We report the density of states near the Fermi level, work function, mean nearest-neighbour distance and surface energy of 7 films that contain zirconium, calculated at the r2SCAN+rVV10 level with the unnamed plane-wave code.

| crystal | crystal structure | film | DOS within 0.2 eV of the Fermi level (states/eV per atom) | work function (eV) | mean nearest-neighbour distance (Å) | surface energy (J/m²) |
|---|---|---|---|---|---|---|
| Zr2TaSiC4(11-20) | P3m1 | 8.5 Å | 0.3 | 3.254 | 2.004 | 1.769 |
| ZrFe6Ge4(0001) | R-3m | 13.1 Å | 0.4 | 5.211 | 2.537 | 1.784 |
| ZrHfTiN3(010) | Imm2 | 6.7 Å | 0.3 | 2.396 | 2.152 | 1.815 |
| ZrTi5N6(100) | C2/m | 12.8 Å | 0.4 | 2.919 | 2.086 | 2.049 |
| ZrNi2Si2(100) | I4/mmm | 9.3 Å | 0.7 | 4.671 | 2.339 | 2.660 |
| ZrAg(001) | P4/nmm | 13.1 Å | 1.0 | 4.136 | 2.879 | 2.682 |
| ZrRuP(001) | Pnma | 7.3 Å | 0.8 | 3.513 | 2.476 | 2.725 |

The highest surface energy in the table belongs to ZrRuP(001) (2.725 J/m²), the lowest to Zr2TaSiC4(11-20) (1.769 J/m²). Where the surface energy is higher, the density of states near the Fermi level is usually higher too.

For ZrHfTiN3(010) and ZrFe6Ge4(0001), the trend is reversed: 1.815 J/m² against 1.784 J/m² in surface energy, but 0.3 states/eV per atom against 0.4 states/eV per atom in density of states near the Fermi level, so the density of states near the Fermi level of ZrHfTiN3(010) is lower. Despite similar surface energies, 2.660 J/m² for ZrNi2Si2(100) and 2.682 J/m² for ZrAg(001), their densities of states near the Fermi level differ clearly: 0.7 states/eV per atom against 1.0 states/eV per atom.